I calculated the minimum direct gaps of 18 crystals that contain magnesium with PBEsol0 in VASP, and the results are in the table below. The structures used here come from an earlier relaxation with r2SCAN, not with the method used for these values. The mean atomic mass needs no calculation of this kind, since it follows from the formula of each crystal.

| crystal | mean atomic mass (u) | minimum direct gap (eV) |
|---|---|---|
| MgWPb2O6 (Fm-3m) | 72 | 4.636 |
| Mg5TeSe4 (I-4m2) | 57 | 3.493 |
| MgGaInO4 (R3m) | 39 | 4.470 |
| Ba2MgWO6 (Fm-3m) | 58 | 5.024 |
| Mg4Se3S (P-43m) | 46 | 4.294 |
| MgHfO3 (P4mm) | 50 | 4.672 |
| Mg2Cd4Se3S3 (P3m1) | 69 | 2.644 |
| NaMgF3 (Pnma) | 21 | 10.021 |
| MgO (P4_2/mnm) | 20 | 5.755 |
| Ca2MgWO6 (Fm-3m) | 38 | 4.934 |
| MgZrO3 (P4mm) | 33 | 4.898 |
| MgHgTeSe (R3m) | 108 | 1.274 |
| MgCu2GeSe4 (I-42m) | 67 | 1.764 |
| Li2MgGeSe4 (I-42m) | 53 | 3.305 |
| MgAu2GeSe4 (I-42m) | 101 | 0.637 |
| MgZn2Te3 (Cm) | 90 | 2.716 |
| MgTiO3 (P4mm) | 24 | 5.727 |
| MgAg2GeSe4 (I-42m) | 79 | 1.688 |

The mean atomic mass and the minimum direct gap mostly move in opposite directions here: when the mean atomic mass is higher, the minimum direct gap tends to be smaller. Ba2MgWO6 and MgGaInO4 go against this. The mean atomic mass of Ba2MgWO6 is higher (58 u against 39 u), but its minimum direct gap is larger than that of MgGaInO4 (5.024 eV against 4.470 eV). The same happens with MgWPb2O6 and Li2MgGeSe4. Although MgWPb2O6 has a higher mean atomic mass than Li2MgGeSe4 (72 u versus 53 u), it has a minimum direct gap of 4.636 eV, which is larger than the 3.305 eV found for Li2MgGeSe4. In the series MgTiO3 5.727 eV, MgZrO3 4.898 eV, MgHfO3 4.672 eV, only one element changes, moving down a group of the periodic table, and the minimum direct gap falls at every step. NaMgF3 has the largest minimum direct gap in the table, 10.021 eV, and MgAu2GeSe4 the smallest, 0.637 eV.